**Crystals of space group P2/m that contain nitrogen and their lattice parameter b and volume per atom**

This table covers 9 crystals of space group P2/m that contain nitrogen. It gives their lattice parameter b and volume per atom, calculated with r2SCAN. The program was VASP.

| crystal | b (Å) | volume per atom (Å³) |
|---|---|---|
| YSc4InN6 | 3.26 | 12.202 |
| Hf2CN | 3.24 | 11.969 |
| YSc4GaN6 | 3.21 | 11.742 |
| Zr3Hf5N8 | 3.21 | 11.707 |
| YSc4AlN6 | 3.19 | 11.556 |
| YSc4BN6 | 3.08 | 11.389 |
| TaNbN2 | 3.10 | 10.782 |
| NbRuN2 | 3.20 | 10.258 |
| Ti6CN5 | 3.01 | 9.628 |

As a rule, the volume per atom is larger where the lattice parameter b is larger. The rule is not strict. An exception: NbRuN2 has a larger lattice parameter b than YSc4BN6 (3.20 Å against 3.08 Å). Its volume per atom is smaller all the same (10.258 Å³ against 11.389 Å³).